Point defects in crystals that contain sulfur: density of states near the Fermi level and maximum atomic spin moment

Here we collect 6 point defects in crystals that contain sulfur. For each, the density of states near the Fermi level and maximum atomic spin moment were calculated with PBE, using CP2K 2026.2. The crystal structures used here had been relaxed beforehand with PBE+D3(BJ).

```
crystal   crystal structure                                           defect  DOS within 0.4 eV of the Fermi level (states/eV per atom)  max. spin moment of an atom (μB)
VWS4                  P-6m2                       Ga-doped, cell of 24 atoms                                                       0.34                             1.069
NbVW2S8                Pmm2  V-on-W antisite (site 2 of 2), cell of 24 atoms                                                       0.41                             1.050
VWSe2S2               P-6m2                        P-doped, cell of 24 atoms                                                       0.34                             0.838
NbSbS4                P-6m2                       Ti-doped, cell of 24 atoms                                                       0.54                             0.467
ReMo3S8                Pmm2                       Fe-doped, cell of 24 atoms                                                       0.51                             0.000
TiMoSeS3               P3m1                       Fe-doped, cell of 24 atoms                                                       0.29                             0.000
```

We find no clear connection between the density of states near the Fermi level and the maximum atomic spin moment in these crystals. Averaged over the 3 crystals that contain vanadium, the density of states near the Fermi level is 0.36 states/eV per atom, compared with 0.45 states/eV per atom for the remaining crystals. The density of states near the Fermi level ranges from 0.29 states/eV per atom for Fe-doped TiMoSeS3 up to 0.54 states/eV per atom for Ti-doped NbSbS4.